The table lists the density of states near the Fermi level and volume per atom of 17 crystals that contain tantalum, as calculated with PBE in VASP 6.6.1.

| crystal | DOS within 0.2 eV of the Fermi level (states/eV per atom) | volume per atom (Å³) |
|---|---|---|
| TaVMoC3 (P3m1) | 0.6 | 10.25 |
| Ta2Nb2VC5 (Imm2) | 0.4 | 10.86 |
| HfTa2NbN4 (Cmmm) | 0.4 | 10.99 |
| TiTa3NbC5 (R3m) | 0.3 | 11.04 |
| TaVWC2 (R3m) | 0.6 | 11.57 |
| ZrTa3C4 (R-3m) | 0.3 | 11.63 |
| Zr3TaN4 (R-3m) | 0.4 | 11.76 |
| MgTaOs2C4 (P4mm) | 0.3 | 12.02 |
| HfTa4NbC4 (C2/m) | 0.3 | 13.14 |
| BaCaTa2O6 (I-42m) | 0.2 | 13.54 |
| Na2TaZnO4 (P-6m2) | 0.1 | 14.41 |
| TaAl2Ru (I4/mmm) | 0.9 | 15.47 |
| ZrTiTa2Si4 (Pmmm) | 0.5 | 16.12 |
| Ta3Ge5 (Pmmm) | 0.5 | 17.09 |
| TaNbSi2 (R-3m) | 0.6 | 17.11 |
| Ta2W (P4/mmm) | 0.9 | 17.47 |
| TaVS8 (P422) | 0.3 | 18.25 |

The smallest volume per atom was calculated for TaVMoC3 and the largest for TaVS8, with values of 10.25 Å³ and 18.25 Å³ respectively. The volume per atom does not follow the density of states near the Fermi level in any clear way here. Averaged over the 7 crystals that contain carbon, the volume per atom is 11.50 Å³, while the remaining crystals average 15.22 Å³.

It should be kept in mind that the possibility of making all of these crystals is not shown by such calculations. Some of them exist only on paper.